This section looks at 17 crystals of space group P4/mmm. For each of them, the maximum zone-centre phonon frequency without LO shift, mean nearest-neighbour distance and minimum optical phonon frequency were calculated with LDA, using VASP.

| crystal | max. phonon at Γ, no LO shift (cm⁻¹) | mean nearest-neighbour distance (Å) | min. optical phonon at Γ (cm⁻¹) |
|---|---|---|---|
| NiCu2Hg | 232 | 2.61 | 107 |
| Ga2NiRu | 247 | 2.51 | 125 |
| ZnPt5Si | 393 | 2.51 | 62 |
| MgCdTe2 | 165 | 2.95 | 33 |
| W3MoO12 | 1042 | 1.89 | -385 |
| Zr2CN | 529 | 2.29 | 219 |
| ZrHf2Ge3O9 | 839 | 2.18 | -245 |
| Al5AgWMo | 361 | 2.70 | 43 |
| Ba2TiNbO6 | 623 | 2.17 | 103 |
| ScInN2 | 520 | 2.26 | 152 |
| LiInO | 376 | 2.12 | 81 |
| Sr2ZrSnO6 | 835 | 2.19 | -163 |
| CsPbIBr2 | 108 | 3.17 | -38 |
| ScAlN2 | 647 | 2.13 | 197 |
| InAgO | 358 | 2.25 | -87 |
| ScGaN2 | 570 | 2.16 | 116 |
| ZrHfC2 | 572 | 2.31 | 189 |

The maximum zone-centre phonon frequency without LO shift and the minimum optical phonon frequency do not seem to be related in any clear way for these crystals. The highest minimum optical phonon frequency is found for Zr2CN and the lowest for W3MoO12, with values of 219 cm⁻¹ and -385 cm⁻¹. In the table of phonon frequencies, a negative value stands for an imaginary frequency. An imaginary frequency means that the structure is not stable in this form.